Calculated shear modulus, volume per atom, elastic constant C13 and longitudinal speed of sound of crystals of space group I4/m

For 14 crystals of space group I4/m, the following table gives the shear modulus, volume per atom, elastic constant C13 and longitudinal speed of sound as calculated with MACE-MPA-0 in MACE 0.3.16.

```
crystal    shear modulus (GPa)  volume per atom (Å³)  C13 (GPa)  longitudinal speed of sound (km/s)
ZrTi4N5                    137                 10.19     120.31                                8.63
Mg4ZnO5                    102                  9.74     102.17                                8.37
Zr4HfN5                    128                 12.13     137.83                                7.13
Mg4ZnS5                     46                 17.51      45.59                                6.63
Fe4Ni                       76                 11.77     160.65                                5.98
Hf4CrN5                    107                 11.19     144.15                                5.50
Ba2NbSnO6                   71                 14.86      34.52                                5.25
Sr2TiMoS6                   27                 21.57      57.00                                5.24
Pd4Mo                       79                 15.29     166.26                                5.13
Mg4ZnSe5                    40                 20.54      37.81                                5.09
BaPt4Si4                    58                 18.94      91.50                                4.63
Ba4CaO5                     37                 20.31      38.83                                4.60
Na4RhO4                     20                 13.73      30.24                                4.40
Ba4PbO5                     34                 21.17      43.42                                4.18
```

ZrTi4N5 has the highest longitudinal speed of sound in the table, 8.63 km/s, and Ba4PbO5 has the lowest, 4.18 km/s. The shear modulus and the longitudinal speed of sound largely go together: a higher shear modulus usually comes with a higher longitudinal speed of sound. The tendency does not hold for Pd4Mo and Mg4ZnS5. With 79 GPa against 46 GPa, Pd4Mo has the higher shear modulus, yet its longitudinal speed of sound is lower: 5.13 km/s against 6.63 km/s. The same happens for BaPt4Si4 and Sr2TiMoS6. Here BaPt4Si4 has the higher shear modulus of the two, 58 GPa against 27 GPa for Sr2TiMoS6, and yet its longitudinal speed of sound is lower, at 4.63 km/s compared with 5.24 km/s. The series Mg4ZnO5 8.37 km/s, Mg4ZnS5 6.63 km/s, Mg4ZnSe5 5.09 km/s differs only in one element, taken from successive rows of one group, and the longitudinal speed of sound falls throughout. For the crystals that contain nitrogen, 3 in number, the mean longitudinal speed of sound is 7.09 km/s, while the remaining crystals average 5.41 km/s.